This table holds volume per atom, minimum direct gap and density for 12 crystals of space group R3m. The values come from PBEsol calculations in the unnamed plane-wave code. The mean atomic mass is not a calculated result but follows from the formula.

```
crystal,mean atomic mass (u),volume per atom (Å³),minimum direct gap (eV),density (g/cm³)
MgCd3Te4,108.99,34.0,0.93,5.330
MgZn2Cd2Te5,101.79,31.5,0.78,5.373
MgCdTe2,97.98,33.8,1.28,4.820
Al3GaSb4,79.71,29.0,0.58,4.560
Zn5Te3S2,77.38,24.3,0.30,5.282
Al4CdAs4Te,64.76,24.7,0.73,4.355
Mg2TeSe,63.80,29.6,1.67,3.580
ScAgS2,54.24,20.0,1.81,4.496
CsKNb2O6,45.38,13.8,2.63,5.472
ZnBeS2,34.63,16.7,3.20,3.451
TiSiC2,24.99,11.6,1.36,3.582
CaPCN,24.27,19.3,1.74,2.086
```

Mean atomic mass and density mostly rise together here. Al3GaSb4 runs against this: its mean atomic mass is higher than that of CsKNb2O6 (79.71 u against 45.38 u), but its density is lower (4.560 g/cm³ against 5.472 g/cm³). The volume per atom of Al3GaSb4, 29.0 Å³, exceeds that of CsKNb2O6, 13.8 Å³, by enough to outweigh the heavier atoms of Al3GaSb4. This is why Al3GaSb4 is the less dense of the two. The density averages 4.970 g/cm³ over the 4 crystals that contain cadmium and 4.064 g/cm³ over all others.